**Band gap and effective electron mass computed for crystals of space group P2_1/c**

We calculate the band gap and effective electron mass of 16 crystals of space group P2_1/c with PBE in CP2K 2026.2, and the following table reports the results. The crystal structures used here come from an earlier relaxation with PBEsol. The column of mean atomic masses follows from the formulas and owes nothing to the calculations.

```
crystal	mean atomic mass (u)	band gap (eV)	electron mass (mₑ)
CsInS3	68.8	2.1	0.608
CaSc2ZrO6	31.7	3.3	1.406
BaPTe3	110.2	1.0	0.472
BaSc2ZrO6	41.4	3.3	1.115
BaPSe3	81.0	2.1	0.890
TaNO	70.3	2.0	0.815
Au2BiS3	116.5	0.6	1.081
PbS2O5	43.9	3.6	1.886
SrMgO4	29.3	2.8	1.191
HgPtO2	106.9	0.4	1.325
YScGa2O6	36.9	2.3	0.389
La2YScO6	50.8	4.5	1.529
BaPS3	52.9	3.1	1.201
CsInSe3	96.9	1.4	0.459
WO3	58.0	1.4	0.457
SrSc2ZrO6	36.5	3.1	1.270
```

Among these crystals, La2YScO6 has the largest band gap, 4.5 eV, and HgPtO2 the smallest, 0.4 eV. Crystals with a larger band gap mostly have a lower mean atomic mass. Compare La2YScO6 with SrMgO4. The band gap of La2YScO6 is larger (4.5 eV against 2.8 eV), while its mean atomic mass is higher (50.8 u against 29.3 u). A mean band gap of 3.3 eV characterizes the 5 crystals that contain scandium, compared with 1.9 eV for the others. Measured band gaps usually exceed those that PBE gives.